### Effective electron mass and band gap for a set of crystals that contain iodine

This table collects calculated effective electron mass and band gap for 11 crystals that contain iodine. The calculations were carried out in CP2K 2026.2 with PBEsol. The crystal structures had already been relaxed with r2SCAN before these calculations were done. The mean atomic mass is fixed by the formula, so it is not one of the calculated results.

| crystal | electron mass (mₑ) | mean atomic mass (u) | band gap (eV) |
|---|---|---|---|
| AlI3O9 (P6_3) | 0.77 | 42 | 3.227 |
| AlGaI6O18 (P3) | 0.77 | 44 | 3.211 |
| GaI3O9 (P6_3) | 0.78 | 46 | 3.223 |
| Cs2TeICl5 (I4mm) | 0.57 | 78 | 2.165 |
| Rb2Au2ICl5 (P1) | 0.19 | 87 | 0.551 |
| Cs2TeI3Cl3 (Fmm2) | 0.44 | 98 | 1.610 |
| Rb2Au2I3Cl3 (P1) | 0.15 | 105 | 0.374 |
| Cs2TeI4Cl2 (I4/mmm) | 0.37 | 108 | 1.383 |
| Rb2Au2I5Cl (Cm) | 0.23 | 123 | 0.635 |
| CsBaI3 (Pnma) | 0.29 | 130 | 3.502 |
| RbAuI3 (C2/m) | 0.31 | 133 | 0.695 |

Of the crystals in the table, CsBaI3 has the largest band gap (3.502 eV) and Rb2Au2I3Cl3 has the smallest band gap (0.374 eV). Broadly speaking, the band gap and the effective electron mass rise together, though there are some exceptions. CsBaI3 and Cs2TeICl5 are a case where the tendency fails, since CsBaI3 has the larger band gap (3.502 eV compared with 2.165 eV) but an effective electron mass that is smaller (0.29 mₑ compared with 0.57 mₑ). If the table is split into the 4 crystals that contain rubidium and the remainder, the mean band gap is 0.564 eV for the first group and 2.617 eV for the second.

With PBEsol, calculated band gaps tend to be smaller than the measured values.